**Formation energy, volume per atom and net spin moment per atom of crystals that contain rhenium**

Here are 6 crystals that contain rhenium, with their formation energy, volume per atom and net spin moment per atom as calculated with PBE+U using VASP.

```
crystal      structure  formation energy (eV/atom)  volume per atom (Å³)  net moment per atom (μB)
Ca4Fe6ReO16       Fmm2                      -2.209                  17.5                     0.037
Na2NiRe2O7        Cmcm                      -1.728                  12.7                     0.000
Ba4CoRe2O12       R-3m                      -2.655                  14.2                     0.158
Cr2AgReO8          I-4                      -1.619                  12.5                     0.333
Mn2Re2O7      I4_1/amd                      -1.892                  12.1                     0.001
Ba4Fe6ReO16         C2                      -2.254                  19.7                     0.037
```

Cr2AgReO8 tops the list for net spin moment per atom with 0.333 μB, while Na2NiRe2O7 comes last with 0.000 μB. In this table, net spin moment per atom and volume per atom show no clear relation to each other.